### Notes on maximum zone-centre phonon frequency without LO shift, linear thermal expansion coefficient at 300 K, Debye temperature and lattice parameter a of crystals of space group I4/mmm that contain oxygen

Below are the maximum zone-centre phonon frequency without LO shift, linear thermal expansion coefficient at 300 K, Debye temperature and lattice parameter a for 8 crystals of space group I4/mmm that contain oxygen. All values are my own calculations, done with PBEsol in VASP.

```
crystal  max. phonon at Γ, no LO shift (cm⁻¹)  linear thermal expansion at 300 K (×10⁻⁶/K)  elastic Debye temperature (K)  a (Å)
Ba2HfO4                                544.13                                          9.6                          376.7   4.14
Ba2ZrO4                                531.40                                         11.8                          403.4   4.18
Bi2TeO2                                395.65                                         17.5                          244.6   3.97
Na2HgO2                                621.72                                         26.6                          259.9   3.40
BaO2                                   919.42                                         26.8                          344.7   3.80
K2HgO2                                 615.40                                         27.9                          215.7   3.89
Rb2HgO2                                613.59                                         28.8                          172.2   4.12
Cs2HgO2                                609.41                                         30.7                          140.4   4.39
```

I get the largest linear thermal expansion coefficient at 300 K for Cs2HgO2, at 30.7 ×10⁻⁶/K, and the smallest linear thermal expansion coefficient at 300 K for Ba2HfO4, at 9.6 ×10⁻⁶/K. Sorting by linear thermal expansion coefficient at 300 K roughly reverses the order by Debye temperature, since larger linear thermal expansion coefficients at 300 K tend to come with lower Debye temperatures. An exception is BaO2: its linear thermal expansion coefficient at 300 K is larger than that of Bi2TeO2 (26.8 ×10⁻⁶/K against 17.5 ×10⁻⁶/K), yet its Debye temperature is higher (344.7 K against 244.6 K). Taking only the 4 crystals that contain mercury, I get a mean linear thermal expansion coefficient at 300 K of 28.5 ×10⁻⁶/K, against 16.4 ×10⁻⁶/K for all other entries. In the series Na2HgO2 26.6 ×10⁻⁶/K, K2HgO2 27.9 ×10⁻⁶/K, Rb2HgO2 28.8 ×10⁻⁶/K, Cs2HgO2 30.7 ×10⁻⁶/K, where one element is replaced by the next one down its group, the linear thermal expansion coefficient at 300 K increases each time.